Calculated mean nearest-neighbour distance and density for crystals of space group C222

This table reports the mean nearest-neighbour distance and density of 9 crystals of space group C222, calculated with PET-OMAD-S using UPET. The mean atomic mass is not a calculated result but follows directly from the chemical formula.

| crystal | mean nearest-neighbour distance (Å) | density (g/cm³) | mean atomic mass (u) |
|---|---|---|---|
| Si2GeO6 | 1.63 | 2.83 | 25.0 |
| HfSi2O6 | 1.66 | 3.60 | 36.7 |
| HfTi2SnS8 | 2.40 | 4.00 | 54.1 |
| ZrTi3O8 | 1.94 | 4.18 | 30.2 |
| TiV2Si6 | 2.48 | 4.56 | 35.4 |
| Al8CuAg3 | 2.61 | 5.04 | 50.3 |
| TiNb2Si6 | 2.55 | 5.22 | 44.7 |
| TiTa2Si6 | 2.54 | 7.54 | 64.3 |
| AuPdSn8 | 2.79 | 8.62 | 125.3 |

Crystals with a larger mean nearest-neighbour distance tend to have a higher density as well. An exception is Al8CuAg3: its mean nearest-neighbour distance (2.61 Å) is larger than that of TiTa2Si6 (2.54 Å), yet its density, 5.04 g/cm³, is lower than that of TiTa2Si6 (7.54 g/cm³). Despite nearly equal mean nearest-neighbour distance (2.55 Å for TiNb2Si6, 2.54 Å for TiTa2Si6), these two crystals differ clearly in density (5.22 g/cm³ and 7.54 g/cm³). Of all entries, Si2GeO6 has the lowest density at 2.83 g/cm³, whereas AuPdSn8 reaches 8.62 g/cm³, the highest density listed. The 3 crystals that contain oxygen have a mean density of 3.54 g/cm³, compared with 5.83 g/cm³ for the rest.